For this exercise we take 6 films with (11-20) faces that contain hydrogen and tabulate their ionisation energy, minimum direct gap and electron affinity, values that were calculated with PBE using VASP. Before these calculations, the structures were relaxed with PBEsol, a different method.

```
crystal         crystal structure    film  ionisation energy (eV)  minimum direct gap (eV)  electron affinity (eV)
BaAlSiH(11-20)               P3m1  10.8 Å                     3.7                      0.8                   3.206
AlH3(11-20)                  R-3c   8.8 Å                     6.5                      2.6                   4.308
AgHF2(11-20)                 R-3m   9.3 Å                     5.8                      1.8                   3.984
Sr2PH(11-20)                 P3m1   4.4 Å                     3.2                      1.5                   1.746
Y2H2C(11-20)                P-3m1   7.3 Å                     2.4                      0.2                   2.257
Na2HCl(11-20)                R-3m   7.4 Å                     4.8                      3.3                   1.500
```

Of all the crystals in the table, Na2HCl(11-20) has the largest minimum direct gap, 3.3 eV, and Y2H2C(11-20) the smallest, 0.2 eV. If we order the crystals by ionisation energy, the minimum direct gap mostly increases along the list, so a higher ionisation energy tends to come with a larger minimum direct gap. A case that runs against it is BaAlSiH(11-20), whose ionisation energy of 3.7 eV exceeds the 3.2 eV of Sr2PH(11-20), while its minimum direct gap of 0.8 eV is smaller than the value for Sr2PH(11-20), 1.5 eV.